Calculated values of density, bulk modulus and elastic constant C11 are reported here for 7 crystals that contain rhodium. All calculations used MACE-MPA-0 as implemented in MACE.

```
crystal              density (g/cm³)  bulk modulus (GPa)  C11 (GPa)
Fe5Rh4Ir (P4/m)               10.692              201.06     288.52
TiNbRh4 (F-43m)                9.861              212.88     284.62
Ga2Fe3Co3Rh2 (P4mm)            9.057              192.07     270.85
LaRhSb (P-62m)                 8.641               90.47     124.68
ScRh6AsP3 (P-6)                8.613              181.31     282.72
AlNiCuRh (F-43m)               8.224              164.70     166.10
CuRh2P2I2 (F-43m)              6.284               50.57      61.96
```

The density ranges from 6.284 g/cm³ for CuRh2P2I2 to 10.692 g/cm³ for Fe5Rh4Ir. A higher bulk modulus mostly goes with a higher density in this table. TiNbRh4 and Fe5Rh4Ir do not follow this tendency. TiNbRh4 has the higher bulk modulus (212.88 GPa against 201.06 GPa), but its density is lower (9.861 g/cm³ against 10.692 g/cm³).

Limitation: calculations like these say nothing about whether every crystal listed can be made. Several exist only on paper.